# Point defects in crystals that contain hydrogen: change in volume per atom, substitution energy and distance to the site's neighbours

We calculated change in volume per atom, substitution energy and distance to the site's neighbours for 6 point defects in crystals that contain hydrogen with PET-OMAD-S, using UPET 0.3.1, and put the results in the table below.

```
crystal  crystal structure                                                                defect  change in volume (%)  substitution energy (eV)  mean distance to neighbours (Å)
CuH               wurtzite                                            Pb-doped, cell of 36 atoms                  5.27                      1.17                             2.37
LiH              rock salt                                            Na-doped, cell of 54 atoms                  2.55                      0.96                             2.14
BaAlSiH               P3m1  Ti-doped, +0.5% biaxial strain in the (0001) plane, cell of 36 atoms                 −0.10                      0.90                             1.81
KH               rock salt                                            Rb-doped, cell of 32 atoms                  1.58                      0.11                             2.88
NaHO                  Pbcm                                            Li-doped, cell of 24 atoms                 −0.45                     −0.38                             2.43
LuH2              fluorite                                             Y-doped, cell of 24 atoms                  0.77                     −0.47                             2.20
```

Roughly speaking, crystals with a higher substitution energy tend to have a larger change in volume per atom too. It doesn't hold for Ti-doped BaAlSiH compared with Rb-doped KH. Its substitution energy is higher (0.90 eV against 0.11 eV), yet its change in volume per atom, at −0.10 %, is smaller than that of Rb-doped KH, at 1.58 %. A note on the defects: they are neutral, and the energies assume atoms are exchanged with the pure elements.